**Table of effective electron mass, minimum direct gap and effective hole mass for crystals that contain lead**

This table collects effective electron mass, minimum direct gap and effective hole mass for 6 crystals that contain lead, all obtained from PBEsol+D3 calculations in SIESTA. The crystal structures were relaxed beforehand with a different method, PBEsol.

| crystal | structure | electron mass (mₑ) | minimum direct gap (eV) | hole mass (mₑ) |
|---|---|---|---|---|
| CaPbF4 | P2_1/m | 0.857 | 4.939 | 2.7 |
| CsRbPb2Cl6 | Pmn2_1 | 0.815 | 3.340 | 1.7 |
| CsRbPb2I6 | Pmn2_1 | 0.489 | 2.424 | 0.8 |
| Cs2Pb2Br3Cl3 | P-4m2 | 0.215 | 1.615 | 0.2 |
| Ge5PbC6 | P3m1 | 0.397 | 1.297 | 0.5 |
| Sn5PbC6 | P3m1 | 0.065 | 0.579 | 0.2 |

Sorting by effective electron mass shows a tendency: a larger effective electron mass is usually paired with a larger effective hole mass. These calculations do not show whether all of these crystals can be made. Some exist only on paper.